## Computed band gaps for a set of crystals of four elements

For 8 crystals of four elements I computed the band gaps with MS1 in VASP. The table gives the results. The crystal structures had been relaxed with PBEsol before these calculations. The mean atomic mass is not a calculated result but follows from the formula. Calculations of this kind leave open whether all of these crystals can be made. Some have only been proposed on paper.

| crystal | structure | mean atomic mass (u) | band gap (eV) |
|---|---|---|---|
| Li2AlGaTe4 | Pc | 77.6 | 2.13 |
| BiCN2F | Cmcm | 53.6 | 1.61 |
| La2ScInO6 | P2_1/c | 53.4 | 4.20 |
| Li2AlGaSe4 | Pc | 53.3 | 2.96 |
| GdCN2F | Cmcm | 43.3 | 2.79 |
| NdCN2F | Cmcm | 40.7 | 1.99 |
| LaCN2F | Cmcm | 39.6 | 3.08 |
| ScCN2F | Cmcm | 20.8 | 2.37 |

The band gap ranges from 1.61 eV for BiCN2F to 4.20 eV for La2ScInO6. In this table I see no clear relation between the mean atomic mass and the band gap.